The table lists the formation energy and mean nearest-neighbour distance of 9 crystals of three elements. All values were calculated with RPBE+D3 in GPAW 26.7.0.

| crystal | structure | formation energy (eV/atom) | mean nearest-neighbour distance (Å) |
|---|---|---|---|
| B4AsN3 | P-6m2 | 0.310 | 1.629 |
| AlGaO3 | R3c | -2.317 | 1.907 |
| Al2PN | P3m1 | -0.646 | 2.037 |
| Sb2Te2S | R3m | -0.165 | 2.916 |
| Bi2Te2S | R3m | -0.284 | 2.990 |
| Li2LaGa | Heusler | -0.378 | 3.013 |
| Li2LaSn | Heusler | -0.535 | 3.043 |
| Li2LaAl | Heusler | -0.284 | 3.048 |
| Li2LaCd | Heusler | -0.182 | 3.157 |

The highest formation energy in the table belongs to B4AsN3, at 0.310 eV/atom. The lowest belongs to AlGaO3, at -2.317 eV/atom. Compare the mean nearest-neighbour distance with the formation energy. No clear pattern appears. 3 crystals in the table contain aluminium. Their mean formation energy is -1.082 eV/atom. The mean for the others is -0.206 eV/atom.